Calculated with r2SCAN in VASP, the maximum shift of a host atom, outward shift of the neighbours and defect formation energy of 10 point defects in crystals that contain aluminium are collected in the table below.

<table>
<tr><th>crystal</th><th>crystal structure</th><th>defect</th><th>max. shift of a host atom (Å)</th><th>mean outward shift of neighbours (Å)</th><th>defect formation energy (eV)</th></tr>
<tr><td>Al3Ga2Sb5</td><td>Imm2</td><td>Al-on-Ga antisite, cell of 30 atoms</td><td>0.01</td><td>0.011</td><td>-0.054</td></tr>
<tr><td>Al2Au</td><td>antifluorite</td><td>Al vacancy, cell of 23 atoms</td><td>0.05</td><td>0.048</td><td>1.098</td></tr>
<tr><td>Al5CuWMo</td><td>P4/mmm</td><td>Al-on-W antisite, cell of 32 atoms</td><td>0.08</td><td>0.008</td><td>1.706</td></tr>
<tr><td>MgAl2</td><td>I4/mmm</td><td>Al vacancy, cell of 26 atoms</td><td>0.09</td><td>-0.018</td><td>0.770</td></tr>
<tr><td>Al2Ga2InN5</td><td>R3m</td><td>N vacancy (next to 4 Al), cell of 29 atoms</td><td>0.11</td><td>0.071</td><td>5.956</td></tr>
<tr><td>Sc5Al3N8</td><td>C2/m</td><td>Sc vacancy (site 2 of 3), cell of 31 atoms</td><td>0.15</td><td>0.122</td><td>9.168</td></tr>
<tr><td>LiAl2Rh</td><td>Heusler</td><td>Al vacancy, cell of 31 atoms</td><td>0.24</td><td>-0.090</td><td>2.154</td></tr>
<tr><td>AlInSbP</td><td>Pmm2</td><td>Al vacancy, cell of 31 atoms</td><td>0.47</td><td>-0.214</td><td>3.207</td></tr>
<tr><td>AlIn5As6</td><td>P3m1</td><td>As vacancy (site 3 of 6), cell of 35 atoms</td><td>0.82</td><td>-0.114</td><td>3.881</td></tr>
<tr><td>AlGa2InAs4</td><td>Pm</td><td>As vacancy (next to 2 Al, 1 Ga and 1 In), cell of 31 atoms</td><td>1.00</td><td>-0.125</td><td>3.341</td></tr>
</table>

- In general, a larger maximum shift of a host atom goes with a higher defect formation energy in this table.
- An exception is the Al vacancy in AlInSbP against the N vacancy in Al2Ga2InN5: the Al vacancy in AlInSbP has the larger maximum shift of a host atom of the two (0.47 Å against 0.11 Å), yet its defect formation energy of 3.207 eV is lower than that of the N vacancy in Al2Ga2InN5 (5.956 eV).
- Among these crystals, the Sc vacancy in Sc5Al3N8 has the highest defect formation energy, at 9.168 eV, while the Al-on-Ga antisite in Al3Ga2Sb5 has the lowest, at -0.054 eV.

The defects are neutral, and their energies are for atoms exchanged with the pure elements.